**Crystals that contain zirconium: mean nearest-neighbour distance and density**

For 12 crystals that contain zirconium I ran revPBE calculations in ABINIT 10.8.3. The table shows the resulting mean nearest-neighbour distance and density. The mean atomic mass isn't a calculated result. It follows directly from the formula.

| crystal | structure | mean nearest-neighbour distance (Å) | density (g/cm³) | mean atomic mass (u) |
|---|---|---|---|---|
| YZr3 | Cu3Au type | 3.3028 | 5.908 | 90.64 |
| CeZr3 | Cu3Au type | 3.2866 | 6.843 | 103.45 |
| ScZr3 | Cu3Au type | 3.2284 | 5.559 | 79.66 |
| ZrW2 | cubic Laves | 2.8719 | 13.452 | 152.97 |
| ZrHfSe4 | P-4m2 | 2.6975 | 6.603 | 97.60 |
| ZrHfS4 | P-4m2 | 2.5517 | 5.233 | 66.33 |
| ZrCo2Si6 | P-3m1 | 2.3522 | 4.682 | 41.96 |
| PbZrO3 | cubic perovskite | 2.2781 | 7.722 | 69.28 |
| ZrO2 | fluorite | 2.2268 | 6.018 | 41.07 |
| ZrO2 | P4_2/nmc | 2.0765 | 5.790 | 41.07 |
| ZrHfO4 | P-4m2 | 2.0725 | 7.941 | 55.62 |
| ZrMoH | Amm2 | 2.0380 | 7.664 | 62.73 |

The mean nearest-neighbour distance and the mean atomic mass follow each other fairly well: a larger mean nearest-neighbour distance mostly means a higher mean atomic mass, with some exceptions. I'd point to YZr3 and ZrW2 as one exception. The mean nearest-neighbour distance is 3.3028 Å for YZr3 and 2.8719 Å for ZrW2, while the mean atomic mass is 90.64 u for YZr3 and 152.97 u for ZrW2, so the mean atomic mass of YZr3 is lower despite its larger mean nearest-neighbour distance. Another exception is ZrO2 (fluorite): its mean nearest-neighbour distance is larger than that of ZrMoH (2.2268 Å against 2.0380 Å), yet its mean atomic mass is lower (41.07 u against 62.73 u). If you follow one element down its group, ZrHfO4 2.0725 Å, ZrHfS4 2.5517 Å, ZrHfSe4 2.6975 Å, the mean nearest-neighbour distance goes up at each step. YZr3 has the largest mean nearest-neighbour distance in the table at 3.3028 Å, and ZrMoH has the smallest mean nearest-neighbour distance at 2.0380 Å.